A table of transverse speed of sound, Poisson's ratio, formation energy and estimated Vickers hardness for crystals that contain carbon

For 6 crystals that contain carbon, the transverse speed of sound, Poisson's ratio, formation energy and estimated Vickers hardness were calculated with PBEsol using CP2K 2026.2, and the results are collected in the following table.

```
crystal	structure	transverse speed of sound (km/s)	Poisson's ratio	formation energy (eV/atom)	estimated Vickers hardness (GPa)
Si5C	P3m1	4.8	0.2568	0.28	9
Si4Ge3C	P-43m	4.0	0.2344	0.25	9
Si4GeC3	P-43m	5.4	0.2244	0.25	16
Si3SnC4	P-43m	5.8	0.1880	0.12	22
GeSnC6	P-42m	5.5	0.1921	1.28	27
SiC3	P-4m2	9.0	0.1396	0.40	40
```

In most cases, a crystal with a higher Poisson's ratio has a lower transverse speed of sound. For Si5C and Si4Ge3C the tendency does not hold. With 0.2568, the Poisson's ratio of Si5C is higher than the 0.2344 of Si4Ge3C, yet its transverse speed of sound, 4.8 km/s, is higher than 4.0 km/s. With 9.0 km/s, SiC3 shows the highest transverse speed of sound of the set, whereas Si4Ge3C, at 4.0 km/s, shows the lowest transverse speed of sound. Averaged over the 3 crystals that contain germanium, the transverse speed of sound is 5.0 km/s. For the remaining crystals the mean is 6.5 km/s.